## Poisson's ratio and transverse speed of sound calculated for crystals that contain niobium

A table of 14 crystals that contain niobium is given below, with the Poisson's ratio and transverse speed of sound of each. These quantities were computed with SevenNet-l3i5, and SevenNet 0.13.0 was used for the calculations.

| crystal | Poisson's ratio | transverse speed of sound (km/s) |
|---|---|---|
| KNaNb2O6 (R3) | 0.404 | 2.3 |
| NbAsO5 (Cc) | 0.124 | 3.1 |
| TaNb2CN2 (Cm) | 0.272 | 4.0 |
| Ba3ZrNb2O9 (P4/mmm) | 0.286 | 3.5 |
| GdNbSe4 (C2/c) | 0.356 | 1.7 |
| NbPbO3 (cubic perovskite) | 0.334 | 2.7 |
| NbCu3SeS3 (R3m) | 0.294 | 2.0 |
| Ti2NbCN2 (I4mm) | 0.262 | 4.9 |
| NbCuO3 (R-3c) | 0.384 | 2.9 |
| ZrNbN2 (P-6) | 0.320 | 3.9 |
| Zr4TaNbW2C8 (P-1) | 0.276 | 3.9 |
| Ba3Ti2NbO9 (P-3m1) | 0.262 | 3.7 |
| Sr2NbAlO6 (Fm-3m) | 0.267 | 4.2 |
| NbVW2 (Cm) | 0.399 | 2.0 |

Of all crystals in the table, Ti2NbCN2 has the highest transverse speed of sound, 4.9 km/s, while GdNbSe4 has the lowest transverse speed of sound, 1.7 km/s. In general, the Poisson's ratio tends to be lower where the transverse speed of sound is higher. This is a tendency, not a strict rule. The trend does not hold everywhere. Compared with NbAsO5, TaNb2CN2 has a higher transverse speed of sound (4.0 km/s against 3.1 km/s), but its Poisson's ratio is higher (0.272 against 0.124). A second case of this kind is given by NbCuO3 and NbCu3SeS3. The transverse speed of sound is 2.9 km/s for NbCuO3 and 2.0 km/s for NbCu3SeS3, so it is higher for NbCuO3. The Poisson's ratio, however, is 0.384 for NbCuO3 and 0.294 for NbCu3SeS3, which means that it is higher for NbCuO3.